Minimum direct gaps across crystals of space group R3m

Calculations with PBE+D3(BJ) in Quantum ESPRESSO 7.5 supplied the minimum direct gaps shown for the 8 crystals of space group R3m in this table. Before these calculations, each structure was relaxed with PBE. The mean atomic mass needs no calculation of this kind, since it is fixed by the formula of each crystal.

```
crystal      minimum direct gap (eV)  mean atomic mass (u)
KNO3                             3.0                 20.22
NaLiBrCl                         4.5                 36.32
Mg2Zn3Te4Se                      0.6                 83.41
ZnCdTe2                          0.6                108.25
Zn7Se5S2                         1.2                 65.47
Cd5Se2S3                         0.6                 81.62
LiNO3                            2.6                 13.79
NaNO3                            2.6                 17.00
```

Taking only the 3 crystals that contain selenium, the minimum direct gap averages 0.8 eV, whereas the others average 2.7 eV. Sorting the table by minimum direct gap shows the mean atomic mass changing in the opposite direction in most cases, if not in all. Among the crystals that break the pattern are NaLiBrCl and LiNO3, where a larger minimum direct gap for NaLiBrCl (4.5 eV against 2.6 eV) goes with a higher mean atomic mass (36.32 u against 13.79 u).